Calculated formation energy, degree of spin polarisation near the Fermi level and mean nearest-neighbour distance for crystals that contain copper

Here you will find calculated values of the formation energy, degree of spin polarisation near the Fermi level and mean nearest-neighbour distance for 14 crystals that contain copper. The calculations were done with WC in SIESTA. The column with the mean atomic mass is derived from the formula of each crystal rather than calculated.

```
crystal,structure,mean atomic mass (u),formation energy (eV/atom),degree of spin polarisation (%),mean nearest-neighbour distance (Å)
CoCuW6,Pm-3,153.19,0.2191,22,2.51
CoCuAgSn,F-43m,87.26,0.2301,39,2.68
CoCu5Ag2,P3m1,74.05,0.1882,39,2.53
NiCu2Ru,P4/mmm,71.71,0.3190,43,2.50
AlCu2Mo,F-43m,62.51,0.1719,8,2.58
CoCu3,Imm2,62.39,0.1423,51,2.44
CoCu,C2,61.24,0.1537,62,2.44
CoCu,WC type,61.24,0.1570,67,2.46
Mn3Zn4Cu,Cmmm,61.23,0.0116,49,2.58
FeCu,P4/mmm,59.70,0.0845,34,2.46
NiCuO2,R-3m,38.56,-0.7616,85,1.85
Cu2F3,R-3c,36.82,-1.3198,99,2.06
Mg2ZnCuO4,R3m,30.19,-1.9097,100,2.11
CuSO4,F-43m,26.60,-0.7908,97,1.56
```

Mg2ZnCuO4 has the highest degree of spin polarisation near the Fermi level in this set, 100 %, while AlCu2Mo has the lowest, 8 %. There is a tendency, with some exceptions, for the degree of spin polarisation near the Fermi level to be lower in crystals where the mean nearest-neighbour distance is larger. Compare Mn3Zn4Cu with FeCu. Although Mn3Zn4Cu has the larger mean nearest-neighbour distance (2.58 Å, against 2.46 Å for FeCu), its degree of spin polarisation near the Fermi level of 49 % is higher than the 34 % of FeCu. Averaged over the 3 crystals that contain oxygen, the degree of spin polarisation near the Fermi level is 94 %. For the remaining crystals the mean is 47 %.